Here are 8 crystals that contain cobalt together with their degree of spin polarisation near the Fermi level and maximum atomic spin moment. These values are calculated, not measured: the method is r2SCAN, and the program is Quantum ESPRESSO. A relaxation with PBEsol provided the crystal structures for these calculations. The mean atomic mass is not a result of the calculations. It follows directly from the chemical formula.

| crystal | structure | degree of spin polarisation (%) | mean atomic mass (u) | max. spin moment of an atom (μB) |
|---|---|---|---|---|
| Mn2CoO3 | P-3m1 | 16 | 36.1 | 4.06 |
| TiAl2Co3 | P-3m1 | 73 | 46.4 | 0.69 |
| MnCo2Si | Heusler | 90 | 50.2 | 3.25 |
| CoNi2 | CdI2 type | 74 | 58.8 | 2.02 |
| YCo5 | P6/mmm | 77 | 63.9 | 1.88 |
| Co3Mo | P6_3/mmc | 19 | 68.2 | 0.83 |
| CoMo3 | Pm-3n | 18 | 86.7 | 1.74 |
| MnCoNiPt | Pmmm | 35 | 91.9 | 3.71 |

Plotting mean atomic mass against maximum atomic spin moment for this table would show a scatter without a clear trend. Of all the crystals listed, Mn2CoO3 has the largest maximum atomic spin moment, 4.06 μB, while TiAl2Co3 has the smallest, 0.69 μB.